The following table gathers the effective electron mass and minimum optical phonon frequency of 9 crystals of space group Fm-3m. All values come from calculations with r2SCAN, carried out in the unnamed code.

| crystal | electron mass (mₑ) | min. optical phonon at Γ (cm⁻¹) |
|---|---|---|
| Sr2HfSnO6 | 0.36 | -159 |
| TaAlPb2O6 | 0.28 | 13 |
| MgGe2TeO6 | 0.34 | -248 |
| Ca6BiSbN2 | 0.20 | 81 |
| BaCaZr2O6 | 0.52 | -191 |
| Sr2SiGeO6 | 0.27 | 154 |
| Mg2TaAlO6 | 0.35 | -321 |
| Sr2HfPbO6 | 0.34 | -185 |
| Sr2ZrPbO6 | 0.38 | -187 |

The minimum optical phonon frequency is highest for Sr2SiGeO6, where it reaches 154 cm⁻¹, and lowest for Mg2TaAlO6, where it comes to -321 cm⁻¹. The table suggests that the minimum optical phonon frequency generally runs against the effective electron mass: crystals whose effective electron mass is larger mostly have a minimum optical phonon frequency that is lower. The tendency does not hold for Sr2HfSnO6 and MgGe2TeO6. With a larger effective electron mass (0.36 mₑ against 0.34 mₑ), Sr2HfSnO6 still has a higher minimum optical phonon frequency (-159 cm⁻¹ against -248 cm⁻¹). Another case of this kind is BaCaZr2O6 set beside Mg2TaAlO6: the effective electron mass of BaCaZr2O6 is larger (0.52 mₑ versus 0.35 mₑ), whereas its minimum optical phonon frequency is higher, -191 cm⁻¹ against -321 cm⁻¹ for Mg2TaAlO6. As we read down the table of phonon frequencies, we should keep in mind that a negative value denotes an imaginary frequency, and that this signals an unstable structure in the form considered.